This report covers 8 films with (11-20) faces that contain arsenic. Their surface energy and minimum direct gap were obtained from PBEsol calculations carried out with GPAW.

| crystal | crystal structure | film | surface energy (J/m²) | minimum direct gap (eV) |
|---|---|---|---|---|
| MgSnAs2(11-20) | R3m | 4.3 Å | 0.5 | 1.3 |
| In2AsN(11-20) | R3m | 3.9 Å | 0.4 | 1.5 |
| AlGa2As3(11-20) | P3m1 | 10.0 Å | 0.7 | 1.1 |
| Al3SbAs2(11-20) | P3m1 | 4.1 Å | 0.6 | 1.8 |
| AlGa4As5(11-20) | R3m | 8.1 Å | 0.7 | 1.3 |
| Cd2AsBr(11-20) | P3m1 | 8.9 Å | 0.2 | 0.8 |
| Al2Ga2InAs5(11-20) | R3m | 4.1 Å | 0.6 | 1.8 |
| ZnSiSbAs(11-20) | R3m | 8.2 Å | 0.6 | 0.6 |

Averaged over the 4 crystals that contain aluminium, the surface energy is 0.6 J/m². For the remaining crystals the average is 0.4 J/m². Knowing the surface energy of a crystal in this table tells you little about its minimum direct gap.